### A table of maximum zone-centre phonon frequency without LO shift, mean nearest-neighbour distance and density for crystals that contain tin

I calculated the maximum zone-centre phonon frequency without LO shift, mean nearest-neighbour distance and density of 9 crystals that contain tin with rev-vdW-DF2. The program used was CP2K. The results are collected in the table. Unlike the other values, the mean atomic mass is not a result of the calculations. It is taken from the formula.

| crystal | structure | max. phonon at Γ, no LO shift (cm⁻¹) | mean atomic mass (u) | mean nearest-neighbour distance (Å) | density (g/cm³) |
|---|---|---|---|---|---|
| BaSn2 | CdI2 type | 143 | 124.9 | 3.1788 | 5.661 |
| InSn | Cmme | 84 | 116.8 | 3.2801 | 6.767 |
| Cs2BaSnBr2Cl4 | I4/mmm | 246 | 82.3 | 3.1254 | 3.305 |
| SiSn | wurtzite | 335 | 73.4 | 2.6313 | 4.326 |
| ZnSnAsP | Pmm2 | 301 | 72.5 | 2.4724 | 4.835 |
| TaSnS4 | P-6m2 | 378 | 71.3 | 2.5620 | 5.640 |
| GeSnSe2S2 | P2/m | 307 | 68.9 | 2.5663 | 4.837 |
| GeSnO4 | Cmmm | 737 | 42.6 | 1.9511 | 6.320 |
| SnSiO4 | Cmmm | 798 | 35.1 | 1.8479 | 5.731 |

Among these crystals, the mean nearest-neighbour distance is largest for InSn, with 3.2801 Å. It is smallest for SnSiO4, with 1.8479 Å. Crystals with a higher mean atomic mass tend to have a larger mean nearest-neighbour distance as well. This is a general trend and not a strict rule. The trend does not hold for ZnSnAsP and GeSnSe2S2. ZnSnAsP has a mean atomic mass of 72.5 u, while GeSnSe2S2 has 68.9 u. However, ZnSnAsP has a mean nearest-neighbour distance of 2.4724 Å, which is smaller than the 2.5663 Å of GeSnSe2S2. We should keep one limit in mind. These calculations cannot tell whether each crystal can actually be made. Some are only known on paper.